Listed below are the change in volume per atom and distance to the site's neighbours of 9 point defects in crystals that contain titanium, each of them calculated at the PBE level with the unnamed plane-wave code.

| crystal | crystal structure | defect | change in volume (%) | mean distance to neighbours (Å) |
|---|---|---|---|---|
| HfTiSi2 | Pmc2_1 | Mn-doped, cell of 32 atoms | -0.37 | 2.671 |
| Ti3WC4 | R-3m | Hf-doped, cell of 32 atoms | 1.51 | 2.232 |
| Hf5TiN6 | P-3m1 | 16.7% C | 1.19 | 2.222 |
| HfTi3C2N2 | Pm | Zr-doped, cell of 32 atoms | 1.94 | 2.223 |
| Ti3WSi8 | Amm2 | Sn-doped, cell of 48 atoms | 1.67 | 2.696 |
| Zr3TiN2 | Amm2 | Sc-doped, cell of 24 atoms | -0.26 | 2.249 |
| TiSi2 | Fddd | 6.25% Sn, −3% biaxial strain in the (010) plane | 1.50 | 2.725 |
| BaTiO3 | Cmm2 | H-doped, +2.4% biaxial strain in the (110) plane, cell of 30 atoms | 0.32 | 2.187 |
| TiZnIr2 | Heusler | 7.69% W | 0.43 | 2.647 |

Of all the crystals listed, Zr-doped HfTi3C2N2 shows the largest change in volume per atom (1.94 %), while the smallest change in volume per atom belongs to Mn-doped HfTiSi2 (-0.37 %). For the crystals considered here, knowing the distance to the site's neighbours says little about the change in volume per atom, as no consistent relation between them can be seen. Hf-doped Ti3WC4 and Sc-doped Zr3TiN2 have nearly the same distance to the site's neighbours, 2.232 Å and 2.249 Å, yet their values of change in volume per atom differ clearly, at 1.51 % and -0.26 %.